**Calculated density of states near the Fermi level and outward shift of the neighbours of niobium vacancies**

This section collects density of states near the Fermi level and outward shift of the neighbours for 19 niobium vacancies. The values are results of r2SCAN calculations carried out with the unnamed plane-wave code.

```
crystal,crystal structure,defect,DOS within 0.4 eV of the Fermi level (states/eV per atom),mean outward shift of neighbours (Å)
TaNbW2,P2/m,"Nb vacancy, cell of 31 atoms",0.7,-0.08
Nb4Sn3,I4/mmm,"Nb vacancy (10-fold site), cell of 34 atoms",0.5,0.00
ScNbInC,P6_3mc,"Nb vacancy, cell of 31 atoms",0.5,0.11
MgNbPt2,P4/mmm,"Nb vacancy, cell of 31 atoms",0.5,-0.04
TaNb7As2P6,Cm,"Nb vacancy (site 2 of 7), cell of 31 atoms",0.4,-0.03
Nb2AsP,Imm2,"Nb vacancy (next to 4 As and 2 P), +2% biaxial strain in the (001) plane, cell of 35 atoms",0.4,-0.02
TiNbCN,P-6m2,"Nb vacancy (next to 5 C), cell of 35 atoms",0.4,0.04
Nb4C3,R-3m,"Nb vacancy (3-fold site), cell of 27 atoms",0.4,0.02
ScNbC2,R-3m,"Nb vacancy, cell of 27 atoms",0.3,0.13
NbO,Pm-3m,"Nb vacancy, cell of 23 atoms",0.3,0.03
NbSi2,P6_422,"Nb vacancy, cell of 26 atoms",0.3,-0.06
TaNb2C3,P2/m,"Nb vacancy (site 3 of 3), cell of 23 atoms",0.3,0.05
Nb3AlC2,P6_3/mmc,"Nb vacancy (3-fold site), cell of 47 atoms",0.3,0.00
ZrHf2NbN4,Cmmm,"Nb vacancy, cell of 31 atoms",0.3,0.06
ZrNb3C4,R-3m,"Nb vacancy (site 2 of 2), cell of 31 atoms",0.3,0.05
TaNbVN3,P-6,"Nb vacancy, cell of 35 atoms",0.3,0.02
HfTa2Nb2C5,R3m,"Nb vacancy (site 2 of 2), cell of 29 atoms",0.3,0.04
Ta2NbN3,P3,"Nb vacancy (3-fold site), cell of 35 atoms",0.2,0.03
TiNbB4,P6/mmm,"Nb vacancy, cell of 53 atoms",0.2,-0.05
```

No clear connection between the density of states near the Fermi level and the outward shift of the neighbours can be seen in these data. The mean outward shift of the neighbours is -0.01 Å for the crystals outside the group of 8 that contain carbon, and 0.06 Å within that group. Among these crystals, the Nb vacancy in ScNbC2 has the largest outward shift of the neighbours (0.13 Å), while the Nb vacancy in TaNbW2 has the smallest (-0.08 Å).